**Table: density, elastic constant C13 and elastic constant C33 of crystals of three elements**

We look at 7 crystals of three elements. Their density, elastic constant C13 and elastic constant C33 were calculated with PET-OMat-S. The code was UPET.

```json
[
  {"crystal": "Cd5Se2S3 (I-4m2)", "density (g/cm³)": 4.911, "C13 (GPa)": 43.1, "C33 (GPa)": 62.2},
  {"crystal": "WSnS4 (P-4m2)", "density (g/cm³)": 5.590, "C13 (GPa)": 38.0, "C33 (GPa)": 84.7},
  {"crystal": "Mn3Fe5Pt2 (R-3m)", "density (g/cm³)": 11.343, "C13 (GPa)": 25.8, "C33 (GPa)": 202.3},
  {"crystal": "NiPtGe (P6_3/mmc)", "density (g/cm³)": 12.791, "C13 (GPa)": 112.8, "C33 (GPa)": 208.9},
  {"crystal": "PtIrSi2 (P4/mmm)", "density (g/cm³)": 13.105, "C13 (GPa)": 171.0, "C33 (GPa)": 249.3},
  {"crystal": "Co6Cu5Ru3 (P3m1)", "density (g/cm³)": 9.650, "C13 (GPa)": 100.6, "C33 (GPa)": 305.5},
  {"crystal": "HfVO4 (P-42_1m)", "density (g/cm³)": 7.069, "C13 (GPa)": 149.3, "C33 (GPa)": 380.4}
]
```

Elastic constant C13 and elastic constant C33 tend to go together. Where the elastic constant C13 is higher, the elastic constant C33 is usually higher too. Cd5Se2S3 and Mn3Fe5Pt2 are one exception. The elastic constant C13 of Cd5Se2S3 is higher (43.1 GPa against 25.8 GPa). But its elastic constant C33 is lower (62.2 GPa against 202.3 GPa).